Computed band gaps of crystals of space group P-3m1

The following 6 crystals of space group P-3m1 were calculated with HSE12 in VASP. The table gives their band gaps. The calculations use geometries relaxed earlier with HSE06+D3. Mean atomic masses are taken from the chemical formulas, not from the calculations.

<table>
<tr><th>crystal</th><th>band gap (eV)</th><th>mean atomic mass (u)</th></tr>
<tr><td>Mg2Al2Te2S3</td><td>3.3</td><td>50</td></tr>
<tr><td>Mg2Sc2Te2S3</td><td>2.7</td><td>54</td></tr>
<tr><td>Mg2In2Te2S3</td><td>2.3</td><td>70</td></tr>
<tr><td>Bi4P2Se3</td><td>0.9</td><td>126</td></tr>
<tr><td>Bi4As2Se3</td><td>0.9</td><td>136</td></tr>
<tr><td>Bi4Sb2Se3</td><td>0.8</td><td>146</td></tr>
</table>

In general, a higher mean atomic mass goes with a smaller band gap in this table. Splitting the table, the 3 crystals that contain sulfur give a mean band gap of 2.8 eV and the others a mean of 0.9 eV.